Crystals of two elements: basal-plane product of resistivity and mean free path and Drude plasma energy

For 12 crystals of two elements I ran LDA calculations in VASP to get the basal-plane product of resistivity and mean free path and Drude plasma energy. The values are in the table.

| crystal | structure | basal-plane product of resistivity and mean free path (×10⁻¹⁶ Ω m²) | Drude plasma energy (eV) |
|---|---|---|---|
| RhIr | P4/mmm | 3.5 | 10.1 |
| IrRu | R-3m | 3.8 | 10.1 |
| NiIr | R-3m | 4.3 | 7.7 |
| TiCu | P4/mmm | 4.5 | 6.7 |
| NbRe2 | CdI2 type | 5.4 | 8.4 |
| CuPt | R-3m | 6.5 | 7.2 |
| CuSn | NiAs type | 8.4 | 8.4 |
| WC | WC type | 22.2 | 3.4 |
| NbP | WC type | 41.9 | 2.4 |
| WSi2 | I4/mmm | 53.5 | 2.8 |
| TaP | WC type | 56.3 | 2.2 |
| MoSi2 | I4/mmm | 58.8 | 2.4 |

The Drude plasma energy and the basal-plane product of resistivity and mean free path tend to move in opposite directions in this table, although a few rows break the pattern. Compare CuSn and TiCu. The Drude plasma energy of CuSn is higher (8.4 eV against 6.7 eV), and still its basal-plane product of resistivity and mean free path is larger (8.4 ×10⁻¹⁶ Ω m² against 4.5 ×10⁻¹⁶ Ω m²).